## Crystals of three elements, mean nearest-neighbour distances

The table lists mean nearest-neighbour distances for 17 crystals of three elements, calculated with MACE-MPA-0+D3(BJ) in MACE 0.3.16. Unlike the other values, the mean atomic mass is not computed. It is derived from the formula.

```
crystal   structure  mean atomic mass (u)  mean nearest-neighbour distance (Å)
Al3InO6          Pc                 29.18                                 1.90
Sc3GaO6          R3                 30.06                                 2.02
NaNbO3          R3m                 32.78                                 2.03
YSc4N5         Immm                 33.88                                 2.24
MgZn5O6        P3m1                 37.27                                 1.99
YScN2            C2                 40.47                                 2.29
Ge3SnO7          C2                 40.78                                 1.83
GeSnO4       P2_1/c                 42.56                                 1.93
Ga2PN          P3m1                 46.11                                 2.08
AlInP2          R3m                 50.94                                 2.41
Mo3SeS5          Cm                 58.57                                 2.42
AlGaSe3        C2/m                 66.72                                 2.44
NbCu3Se4      P-43m                 74.93                                 2.44
Sn2Se3S          Pm                 84.40                                 2.66
HfPbO3         Amm2                 86.74                                 2.12
In4As3P        Pmm2                 89.38                                 2.60
CdHgS2          R3m                 94.28                                 2.55
```

Crystals with a larger mean nearest-neighbour distance mostly have a higher mean atomic mass as well. Compare Sc3GaO6 and Ge3SnO7: mean nearest-neighbour distance 2.02 Å against 1.83 Å, mean atomic mass 30.06 u against 40.78 u. Here the larger mean nearest-neighbour distance comes with a mean atomic mass that is lower. The mean nearest-neighbour distance of Sn2Se3S, 2.66 Å, is the largest in the table. That of Ge3SnO7, 1.83 Å, is the smallest.